Calculated surface energy, ionisation energy and band gap for films that contain cadmium

For 14 films that contain cadmium, the surface energy, ionisation energy and band gap were computed at the PBE level in CP2K and are listed here.

```
crystal            crystal structure    film  surface energy (J/m²)  ionisation energy (eV)  band gap (eV)
CdF2(111)                   fluorite  19.0 Å                    0.3                   8.323           2.96
Zn2Cd2HgS5(11-20)                R3m   4.1 Å                    0.2                   5.922           2.10
ZnCdSeS(11-20)                  P3m1   6.2 Å                    0.3                   6.007           2.03
CdSe(110)                zinc blende   4.4 Å                    0.2                   5.776           2.01
Cd2SeS(11-20)                   P3m1   6.4 Å                    0.3                   5.933           1.85
Zn4CdSe5(100)                  I-4m2   8.2 Å                    0.3                   5.691           1.63
ZnCdTe2(11-20)                   R3m   9.0 Å                    0.2                   5.250           1.55
ZnCdTeSe(11-20)                  R3m   8.6 Å                    0.2                   5.477           1.51
CdSnP2(11-20)                    R3m   4.2 Å                    0.4                   5.625           1.39
Cd2AgAuSb2(11-20)                R3m   4.7 Å                    0.3                   4.892           1.31
CdSnTe3(11-20)                   R3m   4.4 Å                    0.0                   5.036           1.05
CdHgTeS(11-20)                   R3m   6.7 Å                    0.2                   5.417           1.02
CdHg4S5(100)                   I-4m2   8.5 Å                    0.2                   5.709           0.89
MnCdPI(11-20)                   P3m1   3.9 Å                    0.1                   4.667           0.57
```

CdF2(111) came out with the highest ionisation energy, 8.323 eV, while MnCdPI(11-20) had the lowest ionisation energy, 4.667 eV. On the whole, the band gap tended to be larger where the ionisation energy was higher. Comparing CdHg4S5(100) with ZnCdTe2(11-20) gave an exception. CdHg4S5(100) had a higher ionisation energy, 5.709 eV against 5.250 eV, and still a band gap that was smaller, 0.89 eV against 1.55 eV.